### Summary of computed Young's modulus, birefringence and elastic constant C11 for crystals that contain aluminium

Listed below are the Young's modulus, birefringence and elastic constant C11 of 10 crystals that contain aluminium, each computed at the PBEsol level with the unnamed plane-wave code.

```json
[
  {"crystal": "Al4GaN5", "structure": "R-3m", "Young's modulus (GPa)": 489, "birefringence, extraordinary less ordinary index": -0.002, "C11 (GPa)": 589},
  {"crystal": "Al3GaO6", "structure": "R-3", "Young's modulus (GPa)": 294, "birefringence, extraordinary less ordinary index": -0.083, "C11 (GPa)": 428},
  {"crystal": "Al3InO6", "structure": "R-3", "Young's modulus (GPa)": 268, "birefringence, extraordinary less ordinary index": -0.111, "C11 (GPa)": 403},
  {"crystal": "Al4GaN5", "structure": "R3m", "Young's modulus (GPa)": 290, "birefringence, extraordinary less ordinary index": -0.003, "C11 (GPa)": 392},
  {"crystal": "AlBiO3", "structure": "R3c", "Young's modulus (GPa)": 202, "birefringence, extraordinary less ordinary index": -0.062, "C11 (GPa)": 306},
  {"crystal": "Zn2AlInO5", "structure": "P6_3/mmc", "Young's modulus (GPa)": 151, "birefringence, extraordinary less ordinary index": -0.028, "C11 (GPa)": 243},
  {"crystal": "ScAlSb2O6", "structure": "R3m", "Young's modulus (GPa)": 109, "birefringence, extraordinary less ordinary index": -0.113, "C11 (GPa)": 208},
  {"crystal": "AlAuS2", "structure": "P6_3/mmc", "Young's modulus (GPa)": 84, "birefringence, extraordinary less ordinary index": 0.364, "C11 (GPa)": 113},
  {"crystal": "Mg2AlAgSe4", "structure": "I-42m", "Young's modulus (GPa)": 44, "birefringence, extraordinary less ordinary index": -0.064, "C11 (GPa)": 68},
  {"crystal": "LiAlS2", "structure": "I-42d", "Young's modulus (GPa)": 56, "birefringence, extraordinary less ordinary index": 0.039, "C11 (GPa)": 68}
]
```

Of the crystals in the table, AlAuS2 had the highest birefringence (0.364) and ScAlSb2O6 the lowest birefringence (-0.113). A comparison of the birefringence with the elastic constant C11 revealed no systematic connection for these crystals. For the 5 crystals that contain oxygen, the birefringence averaged -0.079. The other crystals averaged 0.067.